Listed below are 14 crystals that contain aluminium with their effective electron mass, mean nearest-neighbour distance and density. All values were calculated with PBEsol in VASP 6.6.1.

| crystal | electron mass (mₑ) | mean nearest-neighbour distance (Å) | density (g/cm³) |
|---|---|---|---|
| KAlC2O6 (R-3) | 1.30 | 1.4932 | 2.71 |
| AlGa2BN4 (Amm2) | 0.43 | 1.7420 | 5.00 |
| Al3Ga5N8 (Cm) | 0.22 | 1.9134 | 5.10 |
| Al2GaIn2N5 (R3m) | 0.13 | 1.9441 | 5.59 |
| Lu2ScAlO6 (I4/m) | 0.93 | 1.9641 | 7.92 |
| KAl2TlF8 (Cmmm) | 0.74 | 1.9797 | 4.63 |
| LaScAlInO6 (I-4) | 0.47 | 1.9988 | 6.15 |
| LaY3Al4O12 (Im-3m) | 0.47 | 2.0011 | 5.78 |
| Y4AlGaN6 (R3) | 0.33 | 2.0453 | 4.94 |
| Sc4Al3N7 (Cm) | 0.34 | 2.0788 | 4.22 |
| Y3AlGaN5 (Cm) | 0.33 | 2.1416 | 5.82 |
| Sc2AlIn2N5 (Cm) | 0.56 | 2.1733 | 6.17 |
| Mg3Al2S6 (R3) | 0.30 | 2.2980 | 2.12 |
| AlAgSeS (I2_12_12_1) | 0.17 | 2.3610 | 4.58 |

The density ranges from 2.12 g/cm³ for Mg3Al2S6 to 7.92 g/cm³ for Lu2ScAlO6. When the crystals are compared by effective electron mass and by density, no clear connection between the two is found. A mean density of 6.12 g/cm³ is found for the 4 crystals that contain scandium, compared with 4.63 g/cm³ for the rest.